All 12 films that contain antimony in the table were run through VASP with HSE06 to obtain their electron affinity and minimum direct gap. Structures were relaxed beforehand with r2SCAN.

```
crystal            crystal structure    film  electron affinity (eV)  minimum direct gap (eV)
Al3BiSbAs(11-20)                P3m1   4.3 Å                    3.38                    2.300
In5Sb2As3(100)                 I-4m2   8.9 Å                    3.77                    1.224
In3SbAs2(100)                  I-4m2   4.4 Å                    3.46                    1.762
Al3Sb2As(010)                   Imm2  12.7 Å                    4.00                    1.772
CaMg2Sb2(10-11)                P-3m1  14.2 Å                    3.74                    1.686
In3Sb2As(010)                   Imm2  13.5 Å                    4.04                    0.910
Ga4BSb2As3(11-20)                R3m   8.0 Å                    3.99                    1.337
Al4Sb3As(11-20)                  R3m   6.4 Å                    4.74                    0.758
In3SbAsP(010)                   Imm2   6.6 Å                    4.26                    1.260
GaIn4Sb3As2(010)                  Cm   4.4 Å                    3.48                    2.066
In5Sb3As2(11-20)                 R3m   9.0 Å                    3.74                    1.325
Al4SbAsP2(11-20)                 R3m  10.1 Å                    4.31                    1.491
```

As a rule, though with exceptions, the electron affinity is smaller in crystals whose minimum direct gap is larger. An exception is Al4SbAsP2(11-20) against In5Sb2As3(100). Its minimum direct gap is larger (1.491 eV against 1.224 eV), yet its electron affinity is larger (4.31 eV against 3.77 eV). Also off the trend are Al3Sb2As(010) and In5Sb3As2(11-20). The minimum direct gap of Al3Sb2As(010) is larger (1.772 eV against 1.325 eV), while its electron affinity is larger than that of In5Sb3As2(11-20) (4.00 eV against 3.74 eV). Looking down the minimum direct gap column, the values run from 0.758 eV for Al4Sb3As(11-20) to 2.300 eV for Al3BiSbAs(11-20).